# Results for crystals that contain platinum: mean nearest-neighbour distance, density and Fermi velocity

We calculated the mean nearest-neighbour distance, density and Fermi velocity of 11 crystals that contain platinum with WC, using Quantum ESPRESSO 7.5. The results are collected in the table. Unlike the other columns, the mean atomic mass is taken from the formula, not from the calculations.

| crystal | mean atomic mass (u) | mean nearest-neighbour distance (Å) | density (g/cm³) | mean Fermi velocity (×10⁵ m/s) |
|---|---|---|---|---|
| Ni3Pt (Cu3Au type) | 93 | 2.55 | 13.1 | 2.521 |
| TaPt3 (Cu3Au type) | 192 | 2.80 | 20.5 | 2.546 |
| TiPt3 (Cu3Au type) | 158 | 2.76 | 17.6 | 2.664 |
| CoNiPtRu (Pmmm) | 103 | 2.57 | 13.8 | 2.676 |
| NiPt (P4/mmm) | 127 | 2.61 | 16.3 | 3.156 |
| LiY2Pt (Heusler) | 95 | 3.02 | 7.5 | 3.163 |
| NiPt (R-3m) | 127 | 2.61 | 16.1 | 3.353 |
| Al2Pt (antifluorite) | 83 | 2.56 | 8.0 | 9.970 |
| AlPt (CsCl type) | 111 | 2.65 | 12.8 | 10.097 |
| Ga2Pt (antifluorite) | 112 | 2.57 | 10.7 | 10.403 |
| In2Pt (antifluorite) | 142 | 2.77 | 10.8 | 11.321 |

There is a tendency for the density to be higher when the mean atomic mass is higher. One exception is Ga2Pt. Its mean atomic mass is higher than that of Ni3Pt (112 u against 93 u), and still its density, at 10.7 g/cm³, is lower than that of Ni3Pt, at 13.1 g/cm³. The volume per atom of Ga2Pt is 17.4 Å³, that of Ni3Pt only 11.7 Å³. This difference accounts for the lower density of Ga2Pt, despite its heavier atoms, because density is the mean atomic mass divided by the volume per atom.